Using VASP 6.6.1 with LDA, we computed the maximum shift of a host atom, maximum gap near the Fermi level and outward shift of the neighbours of 7 cadmium vacancies. The results are listed in the table.

| crystal | crystal structure | defect | max. shift of a host atom (Å) | max. gap near the Fermi level (eV) | mean outward shift of neighbours (Å) |
|---|---|---|---|---|---|
| Zn2Cd2SeS3 | Pmm2 | Cd vacancy (next to 2 S and 2 Se), cell of 31 atoms | 0.4 | 1.194 | -0.27 |
| Cd2TeS | P3m1 | Cd vacancy (next to 3 S and 1 Te), cell of 35 atoms | 0.4 | 0.398 | -0.08 |
| MgCdTe2 | P3m1 | Cd vacancy, cell of 35 atoms | 0.3 | 1.314 | -0.28 |
| MgZnCdHgTe4 | I-4 | Cd vacancy, cell of 31 atoms | 0.3 | 0.764 | -0.32 |
| CdSe | wurtzite | Cd vacancy, cell of 35 atoms | 0.3 | 0.609 | -0.25 |
| ZnCd3S4 | P3m1 | Cd vacancy (site 3 of 3), −2.4% biaxial strain in the (0001) plane, cell of 31 atoms | 0.2 | 1.122 | -0.24 |
| Cd2SnO4 | spinel | Cd vacancy, cell of 27 atoms | 0.2 | 0.240 | 0.14 |

I found that a larger maximum gap near the Fermi level usually went together with a smaller outward shift of the neighbours. The Cd vacancy in Zn2Cd2SeS3 and the Cd vacancy in MgZnCdHgTe4 went against this. With 1.194 eV, the Cd vacancy in Zn2Cd2SeS3 had a larger maximum gap near the Fermi level than the Cd vacancy in MgZnCdHgTe4, which had 0.764 eV. Even so, the outward shift of the neighbours of the Cd vacancy in Zn2Cd2SeS3, -0.27 Å, was larger than that of the Cd vacancy in MgZnCdHgTe4, -0.32 Å. Splitting the table into the 3 crystals that contain zinc and the rest gave a mean outward shift of the neighbours of -0.28 Å for the first group and -0.12 Å for the second. The Cd vacancy in Cd2SnO4 had the largest outward shift of the neighbours of all the crystals, 0.14 Å, whereas the outward shift of the neighbours of the Cd vacancy in MgZnCdHgTe4 was the smallest, -0.32 Å.